### Computed Poisson's ratio, longitudinal speed of sound, volume per atom and Young's modulus of crystals of space group Cm

We report Poisson's ratio, longitudinal speed of sound, volume per atom and Young's modulus of 14 crystals of space group Cm, all computed with PET-OMAD-S using UPET 0.3.1.

```
crystal,Poisson's ratio,longitudinal speed of sound (km/s),volume per atom (Å³),Young's modulus (GPa)
Al3Ga3InN7,0.2773,7.63,11.5,237.52
Ti3Mo3C5,0.2512,7.63,10.8,331.37
ScGa4InN6,0.3053,6.66,12.5,188.78
YScIn2N4,0.2604,6.62,12.7,246.17
Al2B4Sb2AsP3,0.2530,6.60,16.9,150.40
TaWCN,0.2260,6.51,10.5,567.24
W2Si3Ge,0.1924,6.32,13.8,383.17
Al2Ga3InP6,0.2794,5.93,21.1,102.11
Al4GaIn3As2P6,0.2924,5.47,22.8,88.80
TaSi2Ge2C,0.3753,4.89,16.8,85.02
Si5GeSnPb,0.2932,4.79,24.0,80.72
Ge9Sn,0.2573,4.43,23.9,86.59
Cd4SeS3,0.3731,3.96,25.6,44.13
GeSn2Te3Se,0.2888,3.08,28.9,45.89
```

GeSn2Te3Se has the largest volume per atom (28.9 Å³), TaWCN the smallest (10.5 Å³). Volume per atom and Young's modulus tend to move in opposite directions across the table.

One departure: W2Si3Ge exceeds Al3Ga3InN7 in volume per atom (13.8 Å³ against 11.5 Å³), while its Young's modulus of 383.17 GPa is higher than the 237.52 GPa of Al3Ga3InN7. The 3 crystals that contain tin have a mean volume per atom of 25.6 Å³, against 15.9 Å³ for the rest.

Such calculations do not show whether all of these crystals can be made, and some exist only on paper.